### Calculated band gap and ionisation energy of films with (10-10) faces

The table below lists the band gap and ionisation energy of 6 films with (10-10) faces, calculated with rev-vdW-DF2 in VASP. The atomic positions and cell parameters were fixed at the result of a preceding relaxation with PBEsol.

```
crystal	crystal structure	film	band gap (eV)	ionisation energy (eV)
SiC(10-10)	P6_3mc	5.3 Å, H-capped	3.19	5.3
MgZnO2(10-10)	R-3m	5.2 Å	0.60	4.2
ZnSe(10-10)	wurtzite	13.8 Å	1.56	5.8
Sc2GaN3(10-10)	P-3m1	5.4 Å	1.87	5.4
ZnTe(10-10)	wurtzite	14.8 Å	1.53	5.3
Sc2InN3(10-10)	P-3m1	14.0 Å	0.21	4.0
```

The band gap ranges from 0.21 eV for Sc2InN3(10-10) to 3.19 eV for SiC(10-10). A higher ionisation energy mostly goes together with a larger band gap in this table. The tendency does not hold for ZnSe(10-10) and SiC(10-10): with 5.8 eV the ionisation energy of ZnSe(10-10) is higher than the 5.3 eV of SiC(10-10), while the band gap of ZnSe(10-10), 1.56 eV, is smaller than that of SiC(10-10), 3.19 eV.